Here we turn to 11 crystals that contain oxygen. Their minimum direct gaps, as calculated with BLYP in SIESTA 5.4.2, are listed in the table that follows. The starting point for these calculations was a set of structures already relaxed with PBE. Unlike the other columns, the mean atomic mass is not calculated but simply read off from the formula.

| crystal | structure | mean atomic mass (u) | minimum direct gap (eV) |
|---|---|---|---|
| MgAlGaO4 | R3m | 26.4 | 2.8 |
| Sc2AlGaO6 | R3 | 28.3 | 4.1 |
| NaLaZr2O6 | P4/mmm | 44.0 | 3.4 |
| Lu2Si2O7 | C2/m | 47.1 | 4.8 |
| NaCa2Ta3O10 | P4/mmm | 50.4 | 2.6 |
| Ba4CaZr5O15 | Cmmm | 51.4 | 3.3 |
| NaSr2Ta3O10 | P4/mmm | 56.3 | 2.5 |
| WO3 | P1 | 58.0 | 2.7 |
| MgSn5O6 | P3m1 | 59.5 | 1.2 |
| Ba2NaTa3O10 | P4/mmm | 62.5 | 2.4 |
| ScPb2BiO6 | Fm-3m | 76.4 | 1.6 |

In the table, Lu2Si2O7 has the largest minimum direct gap and MgSn5O6 the smallest, with values of 4.8 eV and 1.2 eV respectively. In most cases, a crystal with a larger minimum direct gap has a lower mean atomic mass, though this should be read as a tendency rather than a strict rule. The tendency does not hold for Lu2Si2O7 and MgAlGaO4. With a larger minimum direct gap (4.8 eV against 2.8 eV), Lu2Si2O7 still has a higher mean atomic mass (47.1 u against 26.4 u).